# Table of mean nearest-neighbour distances for crystals of space group P3m1

This entry collects the mean nearest-neighbour distances of 16 crystals of space group P3m1. The values are results of PBE+D3(BJ) calculations performed with GPAW 26.7.0. The mean atomic mass is not a result of the calculations. It follows directly from the chemical formula.

| crystal | mean atomic mass (u) | mean nearest-neighbour distance (Å) |
|---|---|---|
| TaWTe2Se2 | 130 | 2.65 |
| Bi3As3Te4Se2 | 127 | 2.90 |
| InAuSe2 | 117 | 2.59 |
| Ga2Hg2TeSe3 | 113 | 2.60 |
| In4Te2SeS | 103 | 2.72 |
| ReW3Se4S4 | 98 | 2.46 |
| NbAsI | 98 | 2.68 |
| TaReSeS3 | 90 | 2.45 |
| NbTeS | 84 | 2.60 |
| NbReSe2S2 | 84 | 2.47 |
| TaNbSe2S2 | 83 | 2.51 |
| ZrHfSn3Se5S5 | 79 | 2.63 |
| ReMoSeS3 | 76 | 2.42 |
| VW2MoS8 | 64 | 2.39 |
| Ga2AsP | 61 | 2.40 |
| Al4Te2SeS | 59 | 2.52 |

The values of mean nearest-neighbour distance lie between 2.39 Å, found for VW2MoS8, and 2.90 Å, found for Bi3As3Te4Se2. The mean nearest-neighbour distance generally increases with the mean atomic mass. Where the mean atomic mass is higher, the mean nearest-neighbour distance is for the most part larger too. An exception is found in ReW3Se4S4 and ZrHfSn3Se5S5. The mean atomic mass of ReW3Se4S4 is higher (98 u against 79 u), but its mean nearest-neighbour distance, at 2.46 Å, is smaller than that of ZrHfSn3Se5S5, at 2.63 Å. The same irregularity appears in the comparison of TaReSeS3 with Al4Te2SeS. Here the mean atomic mass of TaReSeS3 (90 u) is higher than that of Al4Te2SeS (59 u), and yet the mean nearest-neighbour distance of TaReSeS3 is smaller, 2.45 Å against 2.52 Å.